Crystals of space group C2/m that contain oxygen, with band gaps

We calculated the band gaps of 9 crystals of space group C2/m that contain oxygen with PBEsol, using FLEUR. The table collects the results. Structure relaxation was done separately, with PBE. The mean atomic mass is not a calculated result. It follows from the formula.

| crystal | mean atomic mass (u) | band gap (eV) |
|---|---|---|
| HfTi2NbO8 | 41.3 | 0.000 |
| Sr2SnPbO6 | 59.7 | 0.817 |
| HfSi3O8 | 32.6 | 3.343 |
| SiSn3O8 | 42.7 | 1.055 |
| InAu7O4 | 129.8 | 0.440 |
| ZrSiSn2O8 | 40.4 | 2.073 |
| Al2O3 | 20.4 | 4.352 |
| HfSiSn2O8 | 47.7 | 2.038 |
| Mg3Zn2O5 | 28.4 | 2.318 |

The band gap ranges from 0.000 eV for HfTi2NbO8 up to 4.352 eV for Al2O3. Crystals with a higher mean atomic mass mostly have a smaller band gap. Compare Sr2SnPbO6 and HfTi2NbO8. The mean atomic mass of Sr2SnPbO6 is higher, 59.7 u against 41.3 u, but its band gap is larger: 0.817 eV against 0.000 eV.